Crystals of space group P6/mmm: lattice parameter c and elastic constant C12

For 7 crystals of space group P6/mmm, the table gives the lattice parameter c and elastic constant C12 as calculated with CHGNet 0.3.0 in the chgnet package.

\begin{tabular}{lrr}
\hline
crystal & c (Å) & C12 (GPa) \\
\hline
CrB2 & 2.8880 & 227 \\
Zr & 3.0589 & 89 \\
NbB2 & 3.3977 & 275 \\
CaNi5 & 3.9367 & 88 \\
CaCu5 & 4.0253 & 62 \\
CaZn5 & 4.2252 & 44 \\
CaPd5 & 4.4789 & 80 \\
\hline
\end{tabular}

As a rule, where the elastic constant C12 is higher, the lattice parameter c is smaller. The tendency does not hold for NbB2 and CrB2. With 275 GPa against 227 GPa, NbB2 has the higher elastic constant C12, yet its lattice parameter c (3.3977 Å) is larger than that of CrB2 (2.8880 Å). NbB2 shows the highest elastic constant C12 in the table, at 275 GPa, while CaZn5 has the lowest, at 44 GPa.